Crystals that contain copper: volume per atom and formation energy

Here is a table of 8 crystals that contain copper with their volume per atom and formation energy, all calculated with PET-OMat-S in UPET.

```
crystal            volume per atom (Å³)  formation energy (eV/atom)
In6Ni4CuAu (Immm)                  18.7                     −0.1520
CoNiCu (Imm2)                      11.1                      0.0854
GdCuSn (P6_3mc)                    22.2                     −0.6075
Ti2AlCu (P2_1/m)                   15.4                     −0.2087
Co5Cu (P2/m)                       11.0                      0.0754
Al8CoCuRh2 (Cmmm)                  16.3                     −0.4594
CuRuSi2 (P4/mmm)                   13.0                     −0.1489
CuPt (C2)                          13.9                     −0.1103
```

- In most cases, a crystal whose volume per atom is larger has a formation energy that is lower.
- An example that does not fit is In6Ni4CuAu against Ti2AlCu: 18.7 Å³ against 15.4 Å³ in volume per atom, but −0.1520 eV/atom against −0.2087 eV/atom in formation energy, so the formation energy of In6Ni4CuAu is higher.
- The 3 crystals that contain cobalt have a mean volume per atom of 12.8 Å³, while the rest average 16.6 Å³.